Here are 14 crystals of space group I-4m2, with their formation energy, net spin moment per atom and density as calculated with PBEsol using VASP 6.6.1.

```
crystal    formation energy (eV/atom)  net moment per atom (μB)  density (g/cm³)
InCoAgAu                       0.1248                      0.00           12.390
CaMnFeBi2                      0.0454                      0.99            8.508
Ni2PdPt                       −0.0158                      0.53           13.659
MnCoSb                        −0.0432                      0.00            8.195
MnNiSb                        −0.1149                      0.00            7.883
CaCoNiSb2                     −0.4102                      0.13            6.781
MnCoB2                        −0.4930                      0.36            7.210
SrEuSi4                       −0.5305                      1.14            4.677
HfVCoSi2                      −0.5598                      0.35            8.096
SrMnNiAs2                     −0.6324                      0.58            6.297
EuNiAgP2                      −0.6797                      1.35            7.834
ErMnCoSi2                     −0.6947                      0.87            7.670
Li2CoCuO4                     −1.3027                      0.15            5.098
TaFeO4                        −2.2186                      0.00            6.823
```

By and large, the higher the formation energy, the higher the density. The tendency has exceptions, among them CaCoNiSb2 and EuNiAgP2. Although the formation energy of CaCoNiSb2 is higher, at −0.4102 eV/atom against −0.6797 eV/atom, its density is lower: 6.781 g/cm³ against 7.834 g/cm³. SrEuSi4 and ErMnCoSi2 break the pattern too: SrEuSi4 has the higher formation energy of the two (−0.5305 eV/atom against −0.6947 eV/atom), yet its density of 4.677 g/cm³ is lower than the 7.670 g/cm³ of ErMnCoSi2. Looking at formation energy alone, InCoAgAu leads with 0.1248 eV/atom, and TaFeO4 trails with −2.2186 eV/atom.